## Calculated effective hole mass, effective electron mass and volume per atom of crystals of 5 elements

This page gathers effective hole mass, effective electron mass and volume per atom for 7 crystals of 5 elements. None of these numbers are measured. They come from optB88-vdW calculations run in SIESTA. The mean atomic mass in the table is not a calculated result. It follows directly from the formula.

| crystal | structure | mean atomic mass (u) | hole mass (mₑ) | electron mass (mₑ) | volume per atom (Å³) |
|---|---|---|---|---|---|
| KPH2SO3 | Cm | 19 | 6.09 | 0.5 | 13.93 |
| Mg3Si2GeP3N3 | P31m | 28 | 0.40 | 0.4 | 16.65 |
| ZrHfSiGeO8 | I-4m2 | 42 | 2.61 | 0.8 | 11.55 |
| LiTaNbAgO6 | C2 | 48 | 2.32 | 1.1 | 13.24 |
| BaSrZn2S2O2 | Amm2 | 56 | 0.66 | 0.2 | 18.97 |
| CsRbY2Cd2N4 | P222 | 68 | 1.17 | 0.3 | 25.12 |
| Li2HgSnSe3S | Cm | 75 | 0.38 | 0.1 | 26.16 |

On the whole, a larger effective electron mass goes with a larger effective hole mass in this table. Expect some exceptions. Not every pair follows this. For LiTaNbAgO6 the effective electron mass is 1.1 mₑ and the effective hole mass is 2.32 mₑ. For KPH2SO3 they are 0.5 mₑ and 6.09 mₑ. So the larger effective electron mass here comes with the smaller effective hole mass.